## Results for crystals of space group R3m that contain arsenic: density, band gap and lattice parameter a

This section reports density, band gap and lattice parameter a of 6 crystals of space group R3m that contain arsenic, computed with RPBE in SIESTA 5.4.2.

```
crystal,density (g/cm³),band gap (eV),a (Å)
MgSnAs2,4.02,0.000,4.42
AlInAs2,4.39,0.312,4.27
GaAlAs2,4.16,0.704,4.11
Al8As5P3,3.06,1.472,4.03
Al5As3P2,3.03,1.556,4.03
Al2AsP,2.91,1.489,4.01
```

Crystals with a larger lattice parameter a tend to have a higher density as well, though not in every case. A counterexample is MgSnAs2 against AlInAs2: its lattice parameter a is larger (4.42 Å against 4.27 Å), but its density of 4.02 g/cm³ is lower than the 4.39 g/cm³ of AlInAs2.

Splitting the table by whether the crystals contain phosphorus gives mean densities of 3.00 g/cm³ for those 3 crystals and 4.19 g/cm³ for the others. The density ranges from 2.91 g/cm³ for Al2AsP to 4.39 g/cm³ for AlInAs2.